Point defects in crystals that contain silicon: gap between filled and empty levels, maximum atomic spin moment, distance to the site's neighbours and change in volume per atom

We calculate the gap between filled and empty levels, maximum atomic spin moment, distance to the site's neighbours and change in volume per atom of 8 point defects in crystals that contain silicon with PBE in the unnamed code, and the following table reports the results.

```
crystal    crystal structure                      defect  gap between filled and empty levels (eV)  max. spin moment of an atom (μB)  mean distance to neighbours (Å)  change in volume (%)
SnSiO4                  Cmmm  Cr-doped, cell of 24 atoms                                       0.2                              1.68                             1.95                  -3.3
ZrSi2N4                   Pm                     6.25% O                                       0.5                              0.12                             1.65                  -1.7
TiSiO4                    P2  Al-doped, cell of 36 atoms                                       0.0                              0.11                             1.76                   0.2
Si2GeO6                   C2                     2.78% N                                       1.1                              0.54                             1.78                   0.4
Mg2SiSnO6                 R3  Al-doped, cell of 70 atoms                                       0.0                              0.04                             1.94                   0.7
In2SiGeO7                 Cm  Hg-doped, cell of 44 atoms                                       0.1                              0.15                             2.37                   1.1
Mg2SiGeO6                 R3  Al-doped, cell of 40 atoms                                       0.0                              0.06                             1.93                   1.2
TiSiC2                    Cm  As-doped, cell of 40 atoms                                       0.0                              0.09                             2.33                   3.3
```

The maximum atomic spin moment and the gap between filled and empty levels largely move together: where the maximum atomic spin moment is larger, the gap between filled and empty levels is usually larger too. Cr-doped SnSiO4 and ZrSi2N4 with 6.25% O depart from the trend. With a maximum atomic spin moment of 1.68 μB, Cr-doped SnSiO4 exceeds ZrSi2N4 with 6.25% O (0.12 μB), yet the gap between filled and empty levels of Cr-doped SnSiO4, 0.2 eV, is smaller than that of ZrSi2N4 with 6.25% O, 0.5 eV.